### Table of lattice parameter a and density for crystals of space group P2_12_12_1

For 8 crystals of space group P2_12_12_1, we calculated the lattice parameter a and density with SevenNet-l3i5+D3(BJ), using SevenNet 0.13.0. The results are collected in the table. Unlike the other columns, the mean atomic mass comes straight from the formula and not from the calculations.

| crystal | mean atomic mass (u) | a (Å) | density (g/cm³) |
|---|---|---|---|
| H2SeO4 | 21 | 4.632 | 3.013 |
| Ba3B2As4 | 81 | 4.751 | 4.420 |
| Na2SnO2 | 39 | 5.130 | 4.038 |
| Na2PbO2 | 57 | 5.081 | 5.749 |
| H8Se3C16 | 16 | 3.758 | 2.422 |
| Na2GeO2 | 30 | 4.922 | 3.430 |
| TeH2O4 | 28 | 4.778 | 4.010 |
| H8C16S3 | 11 | 3.750 | 1.724 |

With 5.749 g/cm³, the density of Na2PbO2 is the highest in this table. The density of H8C16S3, 1.724 g/cm³, is the lowest. On the whole, the density rises with the mean atomic mass: where the mean atomic mass is higher, the density is mostly higher too. One exception is Ba3B2As4, whose mean atomic mass of 81 u is higher than the 57 u of Na2PbO2, whilst its density, 4.420 g/cm³, is lower than 5.749 g/cm³. Density is the mean atomic mass divided by the volume per atom. The atoms of Ba3B2As4 are heavier, but its volume per atom is 30.6 Å³, compared with 16.5 Å³ for Na2PbO2. This larger volume outweighs the heavier mass, so Ba3B2As4 is the less dense of the two.